The table lists the shear modulus, longitudinal speed of sound and elastic constant C44 of 19 crystals that contain gallium, calculated with LDA in CP2K 2026.2.

| crystal | structure | shear modulus (GPa) | longitudinal speed of sound (km/s) | C44 (GPa) |
|---|---|---|---|---|
| GaInSe2 | P4/mmm | 26 | 3.991 | 20.2 |
| GaIn2As2P | I-4m2 | 35 | 4.598 | 45.3 |
| Cr3GaN | Pm-3m | 132 | 7.805 | 96.7 |
| Al2GaAs2P | I-4m2 | 46 | 5.977 | 58.9 |
| AlGa2As2P | P3m1 | 48 | 5.637 | 41.9 |
| Ga4SbAsP2 | P-42m | 46 | 5.219 | 57.3 |
| AlGa2As3 | P3m1 | 45 | 5.242 | 39.6 |
| GaIn2As3 | P3m1 | 32 | 4.316 | 28.1 |
| AlGaCdTe4 | I-4 | 19 | 3.313 | 28.1 |
| YGaN2 | P3m1 | 39 | 5.925 | 31.6 |
| GaInS3 | R32 | 29 | 5.238 | 22.1 |
| GaInS3 | R3c | 25 | 5.041 | 16.4 |
| ScGa2InO6 | P-3m1 | 84 | 7.317 | 102.8 |
| Al2GaSb2P | P3m1 | 37 | 5.099 | 32.8 |
| Ga2AsP | R3m | 51 | 5.535 | 45.1 |
| Ga3SbAs2 | I-4m2 | 40 | 4.641 | 50.3 |
| Al3GaSbAs3 | R3m | 40 | 5.275 | 34.6 |
| Ga2AsP | P3m1 | 50 | 5.511 | 40.5 |
| GaAlP2 | P3m1 | 51 | 6.892 | 41.2 |

With 7.805 km/s, Cr3GaN shows the highest longitudinal speed of sound of the crystals listed, whereas AlGaCdTe4 shows the lowest longitudinal speed of sound, 3.313 km/s. The data show a tendency for the longitudinal speed of sound to be higher in crystals whose shear modulus is higher. Ga4SbAsP2 and YGaN2 run counter to this trend. The shear modulus is 46 GPa for Ga4SbAsP2 and 39 GPa for YGaN2, whereas the longitudinal speed of sound is 5.219 km/s and 5.925 km/s, so that the longitudinal speed of sound of Ga4SbAsP2 is lower despite its higher shear modulus.